### Band gaps for crystals of space group Fd-3m

Calculations with SCAN in VASP provided the band gaps for the 14 crystals of space group Fd-3m in the following table. All calculations use structures relaxed beforehand with PBEsol. Unlike the other columns, the mean atomic mass follows from the formula alone and was not calculated.

| crystal | mean atomic mass (u) | band gap (eV) |
|---|---|---|
| Y2Mo2O7 | 43.79 | 0.000 |
| RbOs2O6 | 62.44 | 0.000 |
| MnS2 | 39.69 | 0.000 |
| Gd2Mo2O7 | 56.22 | 0.000 |
| KOs2O6 | 57.28 | 0.000 |
| Ta2Hg2O7 | 79.55 | 0.928 |
| Ta2Sn2O7 | 64.66 | 1.620 |
| Ta2Mn2O7 | 53.07 | 1.692 |
| Ta2Cd2O7 | 63.52 | 2.535 |
| Ca2Ta2O7 | 50.37 | 2.646 |
| Sn2Bi2O7 | 69.76 | 3.012 |
| La2Ti2O7 | 44.14 | 3.337 |
| Si3N4 | 20.04 | 3.978 |
| La2Hf2O7 | 67.89 | 4.894 |

No clear connection between band gap and mean atomic mass appears in these data.